## Crystals of three elements: calculated density and mean nearest-neighbour distance

The table below lists the density and mean nearest-neighbour distance of 20 crystals of three elements, all of which were calculated with PET-OMAD-S+D3(BJ) in UPET 0.3.1.

| crystal | structure | density (g/cm³) | mean nearest-neighbour distance (Å) |
|---|---|---|---|
| TaNbN2 | Imm2 | 12.02 | 2.19 |
| ReTeS | F-43m | 9.51 | 2.47 |
| TiPtSi | half-Heusler | 9.30 | 2.51 |
| InCuO2 | P6_3/mmc | 6.53 | 1.90 |
| Mo2TeS3 | P3m1 | 6.49 | 2.44 |
| NaNbSe2 | P6_3/mmc | 5.99 | 2.65 |
| InAlN2 | Pmn2_1 | 5.64 | 1.94 |
| Ga4As3P | Pm | 5.20 | 2.38 |
| Zn2SeS | P-4m2 | 4.99 | 2.33 |
| KNbO3 | P4mm | 4.76 | 2.10 |
| CuScO2 | P6_3/mmc | 4.75 | 1.88 |
| Mg3ZnO4 | Pm-3m | 4.54 | 2.10 |
| Sc3Al2N5 | R-3m | 4.40 | 2.12 |
| MgZnSe2 | R3m | 4.39 | 2.45 |
| Sr2SO | P4/mmm | 4.29 | 2.78 |
| Al7InN8 | Pm | 3.98 | 1.89 |
| Si3As2O9 | P6_3/m | 3.49 | 1.66 |
| Al2InP3 | P3m1 | 3.38 | 2.37 |
| Li2CuCl3 | P-3m1 | 3.33 | 2.47 |
| Mg2BrCl3 | P-6m2 | 2.54 | 2.42 |

The highest density in the table belongs to TaNbN2 (12.02 g/cm³), and the lowest to Mg2BrCl3 (2.54 g/cm³). The mean nearest-neighbour distance and the density do not appear to be connected in any clear way for these crystals. The mean density of the 3 crystals that contain niobium is 7.59 g/cm³. The crystals that remain have a mean density of 5.10 g/cm³.